Crystals that contain lutetium: calculated band gap, mean nearest-neighbour distance and formation energy

Calculated values only: band gap, mean nearest-neighbour distance and formation energy of 13 crystals that contain lutetium, obtained with VASP 6.6.1 at the SCAN level. Mean atomic mass follows from the chemical formula alone and is given for comparison.

| crystal | mean atomic mass (u) | band gap (eV) | mean nearest-neighbour distance (Å) | formation energy (eV/atom) |
|---|---|---|---|---|
| CsLuCdSe3 (Cmcm) | 109.53 | 2.6 | 2.816 | −1.4975 |
| CsLuCdS3 (Cmcm) | 86.08 | 3.2 | 2.698 | −1.6251 |
| LuIr3B2 (P6/mmm) | 128.88 | 0.0 | 2.326 | −0.7929 |
| LaLuO3 (P3m1) | 72.38 | 4.6 | 2.250 | −3.8412 |
| KLuZr2O6 (Pmm2) | 49.25 | 4.2 | 2.092 | −3.4472 |
| LaLuMgO4 (I4mm) | 57.45 | 3.4 | 2.044 | −3.4402 |
| LuTaO4 (P2_1) | 69.99 | 3.6 | 2.021 | −3.4837 |
| LuSc2AlO6 (P-6m2) | 38.79 | 4.0 | 2.005 | −3.6223 |
| LuYTa2O8 (P2) | 62.81 | 4.5 | 1.965 | −3.5844 |
| LaLuAl2O6 (P-3m1) | 46.38 | 3.9 | 1.935 | −3.4904 |
| LuTa2AlO8 (P2) | 57.65 | 4.2 | 1.926 | −3.3457 |
| LuAl3O6 (R3) | 35.19 | 5.9 | 1.893 | −3.4605 |
| LuScAl2O6 (P2_1/c) | 36.99 | 3.7 | 1.840 | −3.4386 |

At −0.7929 eV/atom, the formation energy of LuIr3B2 is the highest in the set, while LaLuO3 sits at the bottom with −3.8412 eV/atom. Broadly, where the band gap is larger, the formation energy is lower. Compare LuTa2AlO8 with LuTaO4. The band gap of LuTa2AlO8 is 4.2 eV, that of LuTaO4 3.6 eV, and yet the formation energy of LuTa2AlO8 (−3.3457 eV/atom) is higher than that of LuTaO4 (−3.4837 eV/atom). The 10 crystals that contain oxygen have a mean formation energy of −3.5154 eV/atom. The others average −1.3052 eV/atom.